# Density and lattice parameter a of crystals of space group P4/mbm that contain boron

Calculated values of density and lattice parameter a for 10 crystals of space group P4/mbm that contain boron follow. Method: PBEsol. Program: Quantum ESPRESSO.

| crystal | density (g/cm³) | a (Å) |
|---|---|---|
| LaB4 | 5.514 | 7.2681 |
| YB4 | 4.408 | 7.0642 |
| Nb3B2 | 8.037 | 6.1636 |
| Ta3B2 | 15.132 | 6.1571 |
| OsRe2B2 | 17.890 | 5.4471 |
| RuRe2B2 | 15.412 | 5.4412 |
| LaB2C2 | 5.410 | 5.3803 |
| CoRe2B2 | 15.376 | 5.3685 |
| YB2C2 | 4.489 | 5.3273 |
| ScB2C2 | 3.400 | 5.2568 |

No clear link between density and lattice parameter a appears here.